The table lists the volume per atom and density of 12 crystals that contain iron, calculated with MEAM in LAMMPS. Mean atomic masses come straight from the formula, not from the calculations.

```
crystal          volume per atom (Å³)  mean atomic mass (u)  density (g/cm³)
CrFe3 (Fm-3m)                  11.793                  54.9            7.728
Fe3Co2 (I4/mmm)                11.657                  57.1            8.131
Fe9Co7 (Pm-3m)                 11.663                  57.2            8.143
Fe3Ni2 (Immm)                  11.592                  57.0            8.163
Fe5Co3 (C2/m)                  11.509                  57.0            8.225
Fe4Co3 (R3)                    11.532                  57.2            8.232
MnFeCoNi (P4mm)                11.496                  57.1            8.248
FeNi (R-3m)                    11.463                  57.3            8.296
Fe2Co3 (I4/mmm)                11.527                  57.7            8.311
FeCo (Cmmm)                    11.416                  57.4            8.348
FeCo3 (Pmm2)                   11.276                  58.2            8.565
FeCo2Ni (Pmm2)                 11.251                  58.1            8.575
```

Looking at the density column, the highest value belongs to FeCo2Ni (8.575 g/cm³) and the lowest to CrFe3 (7.728 g/cm³). On the whole, the volume per atom is smaller where the density is higher. Against this tendency, Fe2Co3 has a higher density than MnFeCoNi (8.311 g/cm³ against 8.248 g/cm³) and still a larger volume per atom (11.527 Å³ against 11.496 Å³). Density is the mean atomic mass divided by the volume per atom. With the mass in u and the volume in Å³, multiplying by 1.6605 gives the density in g/cm³. For the 9 crystals that contain cobalt, the density averages 8.309 g/cm³. The other crystals average 8.062 g/cm³.